Below are 7 crystals of two elements with their Young's modulus, mean nearest-neighbour distance, longitudinal speed of sound and Poisson's ratio, each calculated with PET-OMAD-S using UPET.

```
crystal   structure  Young's modulus (GPa)  mean nearest-neighbour distance (Å)  longitudinal speed of sound (km/s)  Poisson's ratio
Si5C           P3m1                 146.82                               2.1224                                8.42             0.26
Si7Pb            Pm                 104.99                               2.3800                                5.82             0.26
W2C           P-31m                 354.46                               2.0973                                5.45             0.32
TiW6           Fmmm                 256.84                               2.7246                                4.71             0.33
Cu2As        P4/nmm                  78.48                               2.4491                                4.34             0.39
SrCd      CsCl type                  43.01                               3.4353                                3.10             0.25
Ag3Pb    Cu3Au type                  49.90                               3.0115                                2.98             0.39
```

The largest mean nearest-neighbour distance belongs to SrCd, the smallest to W2C. Where the mean nearest-neighbour distance is larger, the longitudinal speed of sound is mostly lower.

Si5C runs against this: its mean nearest-neighbour distance is larger than that of W2C (2.1224 Å against 2.0973 Å), but its longitudinal speed of sound is higher (8.42 km/s against 5.45 km/s). The longitudinal speed of sound of Si5C is 8.42 km/s, that of W2C 5.45 km/s, although their mean nearest-neighbour distance is nearly the same (2.1224 Å against 2.0973 Å).